The following 7 films that contain silver were calculated with LDA, using SIESTA. For each crystal the table shows the work function, density of states near the Fermi level and maximum atomic spin moment. All structures used here were first relaxed with PBEsol.

| crystal | crystal structure | film | work function (eV) | DOS within 0.2 eV of the Fermi level (states/eV per atom) | max. spin moment of an atom (μB) |
|---|---|---|---|---|---|
| Ba2CoAg2Se2O2(100) | I4/mmm | 6.0 Å | 3.6 | 0.44 | 1.9 |
| CoAg(11-20) | WC type | 6.7 Å | 4.4 | 1.16 | 1.8 |
| TiAg3(111) | Cu3Au type | 4.7 Å | 4.6 | 1.24 | 1.0 |
| Al13Co6Ni3Ag2Ir6(110) | – | 8 Å, Ag at the surface | 4.5 | 0.62 | 1.0 |
| NiAgAu(0001) | – | 14 Å, Ni at the surface | 4.7 | 1.31 | 0.5 |
| Ni2Ag3Pt3(111) | – | 9 Å, Pt at the surface | 5.9 | 1.28 | 0.5 |
| Al2CoAg(110) | P4/mmm | 8.1 Å | 4.7 | 0.50 | 0.0 |

Ba2CoAg2Se2O2(100) has the largest maximum atomic spin moment in the table (1.9 μB), and Al2CoAg(110) the smallest (0.0 μB). The maximum atomic spin moment and the work function tend to move in opposite directions here: a larger maximum atomic spin moment usually comes with a smaller work function. Compare Ni2Ag3Pt3(111) with Al2CoAg(110). Although Ni2Ag3Pt3(111) has the larger maximum atomic spin moment (0.5 μB versus 0.0 μB), its work function of 5.9 eV is larger than the 4.7 eV of Al2CoAg(110).